We calculate the minimum direct gaps of 9 crystals of four elements with WC, running FLEUR, and collect the results in this table. The crystal structures come from an earlier relaxation with PBE. The mean atomic mass does not come from the calculations. It follows directly from the formula.

```
crystal	structure	minimum direct gap (eV)	mean atomic mass (u)
LuYAl2O6	P4/mmm	3.550	41
Ba2ZrHfO6	P4/mmm	3.402	64
Cs2ScAgCl6	Fm-3m	3.331	63
Li2TaNbO6	Fm-3m	1.934	38
Na2TaNbO6	Fm-3m	1.884	42
K2TaNbO6	Fm-3m	1.745	45
Mg3Cd3Se5S	P3m1	0.986	70
RbGeIBr2	P4/mmm	0.435	89
RbPb2PBr2	P-6m2	0.208	115
```

A larger minimum direct gap generally goes with a lower mean atomic mass in this table. Compare Ba2ZrHfO6 with Na2TaNbO6: Ba2ZrHfO6 has a larger minimum direct gap (3.402 eV against 1.884 eV), and still its mean atomic mass is higher (64 u against 42 u).